Calculated values of formation energies for crystals of three elements

We calculated the formation energies of 17 crystals of three elements with HSE06, using the unnamed code, and collect the results in the table below. The column for the mean atomic mass contains values derived from the chemical formulae, not from the calculations.

| crystal | mean atomic mass (u) | formation energy (eV/atom) |
|---|---|---|
| TlAgSe2 (I-42d) | 118 | -0.27 |
| CsPbBr3 (Pnma) | 116 | -1.46 |
| Co2IrSn3 (Cmmm) | 111 | -0.02 |
| Al2PtIr (Heusler) | 110 | -1.03 |
| GePbAs2 (I-42d) | 107 | 0.08 |
| Mn3CdTe4 (P-43m) | 98 | -0.69 |
| MgWSe4 (P2/c) | 87 | -0.45 |
| LiInSn (half-Heusler) | 80 | -0.12 |
| ZrRuSi (Pnma) | 73 | -1.11 |
| NiAuO2 (R-3m) | 72 | -0.68 |
| Ga6As5N (P31m) | 67 | -0.38 |
| Fe2CoGe (F-43m) | 61 | -0.08 |
| TiTaAl4 (Amm2) | 56 | -0.39 |
| Co2SiGe (P2_1) | 55 | -0.12 |
| Al3NiCu2 (P4/mmm) | 44 | -0.39 |
| Ca2SnO4 (Pbam) | 38 | -2.53 |
| Mg3BeC2 (Pn-3m) | 18 | 0.33 |

Of all entries, the formation energy is highest for Mg3BeC2, at 0.33 eV/atom, and lowest for Ca2SnO4, at -2.53 eV/atom. The formation energy and the mean atomic mass vary largely independently of one another in the present data. For the 3 crystals that contain germanium, we obtain a mean formation energy of -0.04 eV/atom, while the rest average -0.66 eV/atom.